Computed volumes per atom of selected crystals that contain silicon

We computed the volumes per atom of 9 crystals that contain silicon with PBE in VASP 6.6.1. The values are listed below. Unlike the other columns, the mean atomic mass does not come from the calculations but simply from the formula.

| crystal | volume per atom (Å³) | mean atomic mass (u) |
|---|---|---|
| Si3Sb2Te (P4/mmm) | 44.8 | 76 |
| Si3Sn4 (P-43m) | 29.9 | 80 |
| Ca3Si (Cu3Au type) | 28.2 | 37 |
| W2Si (antifluorite) | 16.8 | 132 |
| Si2SnB3 (P2) | 13.6 | 35 |
| NiSi3 (Pm-3n) | 13.2 | 36 |
| VSi2 (P6_422) | 12.8 | 36 |
| Si5N3 (P-43m) | 12.2 | 23 |
| SiC (P6_222) | 9.7 | 20 |

Looking down the table, one sees that the mean atomic mass mostly follows the volume per atom: crystals with a larger volume per atom usually have a higher mean atomic mass. A comparison of Si3Sb2Te with W2Si runs against this tendency: Si3Sb2Te has a larger volume per atom (44.8 Å³ against 16.8 Å³), and yet its mean atomic mass, 76 u, is lower than the 132 u of W2Si. The volume per atom ranges from 9.7 Å³ for SiC to 44.8 Å³ for Si3Sb2Te. With PBE, volumes tend to come out slightly larger than measured, which makes the densities slightly too low.